# Calculated bulk modulus, longitudinal speed of sound and estimated Vickers hardness of crystals that contain indium

We computed the bulk modulus, longitudinal speed of sound and estimated Vickers hardness of 8 crystals that contain indium at the PET-OMAD-S level in UPET 0.3.1, and the table gathers the values.

| crystal | bulk modulus (GPa) | longitudinal speed of sound (km/s) | estimated Vickers hardness (GPa) |
|---|---|---|---|
| In2SbAs (P3m1) | 45.14 | 3.6 | 3.01 |
| In2SbAs (P-4m2) | 45.04 | 3.6 | 3.25 |
| Al4In4Sb7As (Fmm2) | 47.30 | 4.0 | 3.54 |
| In2BSb2P (P3m1) | 58.86 | 4.1 | 3.80 |
| Ga2In3As3P2 (R3m) | 60.88 | 4.4 | 4.59 |
| Al2GaInSb2P2 (Cm) | 59.06 | 4.7 | 4.37 |
| Ga2InBAs4 (Pm) | 69.21 | 4.7 | 5.86 |
| AlGa2In3AsP5 (P1) | 69.07 | 5.1 | 5.12 |

Crystals with a higher estimated Vickers hardness tend to have a higher bulk modulus as well, though not necessarily without exceptions. One departure concerns In2SbAs (P-4m2) and In2SbAs (P3m1). With 3.25 GPa, In2SbAs (P-4m2) has a higher estimated Vickers hardness than In2SbAs (P3m1) with 3.01 GPa, but its bulk modulus is lower: 45.04 GPa compared with 45.14 GPa. The 5 crystals that contain antimony have a mean estimated Vickers hardness of 3.59 GPa, compared with 5.19 GPa for the rest. The estimated Vickers hardness is highest for Ga2InBAs4 (5.86 GPa) and lowest for In2SbAs (P3m1) (3.01 GPa).